Calculated Poisson's ratio, elastic constant C11, Debye temperature and bulk modulus of crystals that contain europium

The following table covers 12 crystals that contain europium. The Poisson's ratio, elastic constant C11, Debye temperature and bulk modulus given there were calculated in UPET with PET-OMat-S.

| crystal | structure | Poisson's ratio | C11 (GPa) | elastic Debye temperature (K) | bulk modulus (GPa) |
|---|---|---|---|---|---|
| EuB6 | Pm-3m | 0.253 | 410.90 | 633.84 | 147 |
| LaEuTi2O6 | P4/mmm | 0.291 | 317.60 | 519.31 | 175 |
| LaEuP2O8 | I-4m2 | 0.326 | 184.09 | 404.35 | 104 |
| LaEuV2O8 | I-4m2 | 0.329 | 170.65 | 377.77 | 97 |
| LaEuVPO8 | I-4m2 | 0.340 | 167.39 | 367.86 | 96 |
| EuMnO2 | R-3m | 0.330 | 166.60 | 337.96 | 110 |
| EuPd2Ge2 | P4/nmm | 0.379 | 118.18 | 205.75 | 90 |
| EuSnN2 | P3m1 | 0.395 | 111.90 | 212.88 | 83 |
| Ba2EuSi6 | P-3m1 | 0.262 | 99.76 | 294.03 | 53 |
| EuGeN2 | P3m1 | 0.426 | 98.29 | 188.81 | 83 |
| Eu2AlHg | Heusler | 0.253 | 49.18 | 175.14 | 34 |
| NaEuInHg | P4/nmm | 0.288 | 44.52 | 141.97 | 25 |

The elastic constant C11 ranges from 44.52 GPa for NaEuInHg to 410.90 GPa for EuB6. The Debye temperature and the elastic constant C11 tend to rise together: crystals with a higher Debye temperature mostly show a higher elastic constant C11. An exception can be seen in Ba2EuSi6, whose Debye temperature (294.03 K) is higher than that of EuPd2Ge2 (205.75 K), while its elastic constant C11 (99.76 GPa) is lower than that of EuPd2Ge2 (118.18 GPa).